### Computed density, maximum zone-centre phonon frequency without LO shift and volume per atom of crystals of four elements

Let's look at 8 crystals of four elements. We use SIESTA 5.4.2 with LDA to calculate their density, maximum zone-centre phonon frequency without LO shift and volume per atom, and the table sums them up. The formula alone fixes the mean atomic mass, so that column needs no calculation. LDA usually gives volumes slightly smaller than measured, and so densities slightly too high.

```
crystal     structure  density (g/cm³)  mean atomic mass (u)  max. phonon at Γ, no LO shift (cm⁻¹)  volume per atom (Å³)
LiCdPtSn        F-43m           10.684                108.28                                320.13                  16.8
Al4NiCuIr2       Cmmm           10.168                 76.83                                435.65                  12.5
PbAs2Te2S2        R3m            6.685                 96.62                                230.36                  24.0
ZrHfSe2S2          Pm            6.220                 81.96                                313.18                  21.9
ZrHfSe2S2       P-3m1            6.140                 81.96                                332.61                  22.2
WMoTe2Se2       P-6m2            8.767                115.49                                337.45                  21.9
MgScTe2I        I-4m2            4.615                 90.27                                290.71                  32.5
Sr2ZrSnO6        I4/m            6.056                 48.12                                802.85                  13.2
```

If we compare any two crystals, the one with the higher maximum zone-centre phonon frequency without LO shift most often has the smaller volume per atom. ZrHfSe2S2 (P-3m1) breaks this: its maximum zone-centre phonon frequency without LO shift is 332.61 cm⁻¹ against 313.18 cm⁻¹ for ZrHfSe2S2 (Pm), so it has the higher maximum zone-centre phonon frequency without LO shift, yet its volume per atom of 22.2 Å³ is larger than the 21.9 Å³ of ZrHfSe2S2 (Pm). We get a mean maximum zone-centre phonon frequency without LO shift of 482.88 cm⁻¹ for the 3 crystals that contain zirconium and 322.86 cm⁻¹ for all the others. Sr2ZrSnO6 has the highest maximum zone-centre phonon frequency without LO shift in the table, 802.85 cm⁻¹, and PbAs2Te2S2 has the lowest, 230.36 cm⁻¹.